## Surface energy and mean nearest-neighbour distance for a set of films that contain scandium

The table lists 7 films that contain scandium with their surface energy and mean nearest-neighbour distance. We calculate all values with SevenNet-l3i5 in SevenNet.

```
crystal,crystal structure,film,surface energy (J/m²),mean nearest-neighbour distance (Å)
ScAuSn(110),half-Heusler,6.9 Å,0.781,2.782
ScCu(110),CsCl type,13.8 Å,0.913,2.675
Sc2GeS4(100),I-4m2,5.2 Å,0.189,2.463
ScTaFeCo(110),P4mm,4.3 Å,1.387,2.401
KScO2(11-20),R-3m,8.0 Å,0.910,2.222
LaYSc2O6(010),Cm,5.2 Å,1.129,2.045
ScGaO3(001),C2/m,17.6 Å,1.399,1.894
```

The table shows a trend. The mean nearest-neighbour distance is usually smaller in crystals whose surface energy is higher. Sc2GeS4(100) has a surface energy of 0.189 J/m² and a mean nearest-neighbour distance of 2.463 Å. ScAuSn(110) has a higher surface energy, 0.781 J/m². Its mean nearest-neighbour distance, 2.782 Å, is nonetheless larger. This pair goes against the trend.